Work function and density of states near the Fermi level for films that contain zirconium, as calculated

Here we collect 10 films that contain zirconium together with their work function and density of states near the Fermi level. Every value was calculated with AM05, using SIESTA. We did not relax the structures with the same method: that step had already been done with PBEsol.

```
crystal	crystal structure	film	work function (eV)	DOS within 0.2 eV of the Fermi level (states/eV per atom)
Zr4SN4O(001)	–	8 Å, S at the surface	4.499	0.09
Zr4SeN4O(001)	–	8 Å, Se at the surface	4.430	0.10
ZrCuSi2(100)	P4/nmm	3.7 Å	4.385	0.65
ZrTaN(100)	–	8 Å, Zr at the surface	3.313	0.81
Zr2AlN(10-10)	P6_3/mmc	14.0 Å	3.176	0.58
ZrNbN2(11-20)	P-6m2	4.6 Å	3.114	0.74
Zr2Si(101)	I4/mcm	4.1 Å	2.983	1.04
ZrWC2(11-20)	P-6m2	9.1 Å	2.910	0.59
Zr2VCN2(010)	Imm2	4.5 Å	2.293	0.47
ZrN(110)	rock salt	8.1 Å	2.180	0.48
```

The density of states near the Fermi level ranges from 0.09 states/eV per atom for Zr4SN4O(001) up to 1.04 states/eV per atom for Zr2Si(101). In this table, the density of states near the Fermi level and the work function show no clear relation to each other. Splitting the table in two, we find a mean density of states near the Fermi level of 0.47 states/eV per atom for the 7 crystals that contain nitrogen and of 0.76 states/eV per atom for the rest.